The table lists 10 films that contain silicon with their electron affinity, surface energy relative to the bulk and H2 and band gap. All values were calculated with r2SCAN in GPAW 26.7.0.

\begin{tabular}{lrrrrr}
\hline
crystal & crystal structure & film & electron affinity (eV) & surface energy against bulk and H2 (J/m²) & band gap (eV) \\
\hline
SiGe2Sn(110) & I-42d & 6.3 Å, H-capped & 3.19 & 0.3 & 1.62 \\
SiGe(0001) & P-6m2 & 6.5 Å, H-capped & 3.46 & 0.3 & 1.29 \\
SiGe2(100) & Imma & 4.0 Å, H-capped & 2.70 & 0.3 & 2.38 \\
Si2Ge3Sn(100) & Pmn2\_1 & 4.0 Å, H-capped & 2.84 & 0.3 & 2.29 \\
Si3Sn(100) & P2/m & 5.7 Å, H-capped & 3.48 & 0.2 & 1.50 \\
SiSn(100) & Imm2 & 6.3 Å, H-capped & 3.20 & 0.2 & 1.59 \\
Si2Sn(100) & I-4m2 & 8.2 Å, H-capped & 3.61 & 0.2 & 1.00 \\
Si3Ge2Sn(11-20) & P3m1 & 8.1 Å, H-capped & 3.29 & 0.2 & 1.44 \\
Si5Sn(11-20) & P3m1 & 6.0 Å, H-capped & 3.26 & 0.1 & 1.70 \\
GeSiC2(100) & P-4m2 & 7.9 Å, H-capped & 2.42 & -0.2 & 2.48 \\
\hline
\end{tabular}

In general, a larger band gap goes with a smaller electron affinity. Si3Sn(100) and SiGe(0001) break the tendency. With 1.50 eV, Si3Sn(100) has a larger band gap than SiGe(0001), which has 1.29 eV. Yet the electron affinity of Si3Sn(100), 3.48 eV, is larger than that of SiGe(0001), 3.46 eV. Si2Sn(100) has the largest electron affinity in the table, 3.61 eV. GeSiC2(100) has the smallest, 2.42 eV.